Results for point defects in crystals that contain tin: gap between filled and empty levels and defect formation energy

The following table contains the calculated gap between filled and empty levels and defect formation energy for 13 point defects in crystals that contain tin. All values were obtained with PBE+D3(BJ) in VASP.

| crystal | crystal structure | defect | gap between filled and empty levels (eV) | defect formation energy (eV) |
|---|---|---|---|---|
| PtSn3Se8 | P2/m | Li interstitial, cell of 25 atoms | 0.0 | -1.47 |
| TiSnSe4 | P3m1 | Se-on-Sn antisite, cell of 24 atoms | 0.0 | 1.36 |
| SnSeS | P3m1 | F interstitial, cell of 25 atoms | 0.0 | -1.45 |
| MgZn2Sn3O6 | Pm | O interstitial, cell of 25 atoms | 1.2 | -2.99 |
| ZnSnSe2 | R3m | Zn-on-Sn antisite, cell of 28 atoms | 0.6 | 0.19 |
| Pt2SnS6 | P-3m1 | Pt interstitial, cell of 37 atoms | 0.2 | 1.19 |
| TiSn3Se8 | P-3m1 | Se vacancy (site 1 of 4), cell of 35 atoms | 0.0 | 1.26 |
| Zr2Hf2SnS10 | P-3m1 | Li interstitial, cell of 46 atoms | 0.0 | -1.75 |
| GeSnSe3S | P3m1 | Sn-on-Ge antisite, cell of 24 atoms | 0.2 | -0.59 |
| ZrHfSnS6 | P3m1 | Hf interstitial, cell of 37 atoms | 0.0 | -2.27 |
| Sn2SeS3 | P3m1 | S-on-Se antisite (site 1 of 2), cell of 36 atoms | 0.6 | -0.31 |
| ZrSnSeS3 | P3m1 | Sn-on-Se antisite, cell of 24 atoms | 0.0 | 1.11 |
| ZnSnTeSe | R3m | Te-on-Sn antisite, cell of 28 atoms | 0.2 | 1.21 |

With 1.36 eV, the Se-on-Sn antisite in TiSnSe4 showed the highest defect formation energy of all entries. At the other end, the defect formation energy of the O interstitial in MgZn2Sn3O6 was -2.99 eV. The gap between filled and empty levels and the defect formation energy did not show any consistent trend with respect to each other in this set. Grouping the crystals showed that the 9 that contain selenium had an average defect formation energy of 0.15 eV, while the remaining ones had an average of -1.46 eV. Only neutral defects were considered, with energies referenced to exchange of atoms with the pure elements.